**Minimum optical phonon frequency and mean nearest-neighbour distance of crystals of space group Pmm2 that contain phosphorus, calculated values**

The table below gives the minimum optical phonon frequency and mean nearest-neighbour distance of 12 crystals of space group Pmm2 that contain phosphorus, all calculated with PBEsol in VASP.

| crystal | min. optical phonon at Γ (cm⁻¹) | mean nearest-neighbour distance (Å) |
|---|---|---|
| In4SbAsP2 | 41.9 | 2.61 |
| BaPbPI | -35.1 | 2.95 |
| AlSbAsP | 86.0 | 2.52 |
| AlGa5As3P3 | 58.3 | 2.40 |
| Al2InAuP4 | 52.8 | 2.39 |
| AlGa3P4 | 90.1 | 2.36 |
| GaIn3As2P2 | 51.5 | 2.51 |
| AlGaIn2P4 | 64.9 | 2.42 |
| Al5GaP6 | 80.1 | 2.37 |
| Ag3P | 17.4 | 2.78 |
| GaBAsP | 124.8 | 2.14 |
| Al2GaInP4 | 71.0 | 2.38 |

The minimum optical phonon frequency and the mean nearest-neighbour distance mostly run opposite: where the minimum optical phonon frequency is higher, the mean nearest-neighbour distance tends to be smaller. Compare AlSbAsP with Al2InAuP4: minimum optical phonon frequency 86.0 cm⁻¹ against 52.8 cm⁻¹, mean nearest-neighbour distance 2.52 Å against 2.39 Å. The minimum optical phonon frequency of AlSbAsP is higher, and still its mean nearest-neighbour distance is larger. Of the crystals in the table, BaPbPI has the largest mean nearest-neighbour distance, 2.95 Å, and GaBAsP the smallest mean nearest-neighbour distance, 2.14 Å. In the phonon table, negative frequencies stand for imaginary ones. Where one appears, the structure is not stable in this form.